## Crystals of space group P-43m and their band gap, isotopically pure lattice thermal conductivity at 300 K and volume per atom

We use VASP 6.6.1 with r2SCAN to calculate the band gap, isotopically pure lattice thermal conductivity at 300 K and volume per atom of 7 crystals of space group P-43m. The table shows the results.

```
crystal   band gap (eV)  lattice thermal conductivity at 300 K, single isotopes (W/(m K))  volume per atom (Å³)
In4BiP3             0.0                                                              10.2                  28.6
Ga4BiP3             0.3                                                              20.0                  22.8
ZnHg3S4             0.4                                                               0.9                  24.3
LaSc3N4             2.5                                                              23.6                  16.2
LuSc3N4             2.7                                                              37.6                  15.1
MgBe3Se4            3.2                                                              34.3                  19.4
Mg3BeSe4            3.4                                                              23.1                  23.7
```

The isotopically pure lattice thermal conductivity at 300 K and the volume per atom mostly move in opposite directions: a higher isotopically pure lattice thermal conductivity at 300 K usually comes with a smaller volume per atom. Compared with ZnHg3S4, In4BiP3 goes against the trend. It has a higher isotopically pure lattice thermal conductivity at 300 K, 10.2 W/(m K) instead of 0.9 W/(m K), and still its volume per atom of 28.6 Å³ is larger than the 24.3 Å³ of ZnHg3S4. At 28.6 Å³, the volume per atom of In4BiP3 is the largest volume per atom in the table. The smallest volume per atom belongs to LuSc3N4, with 15.1 Å³.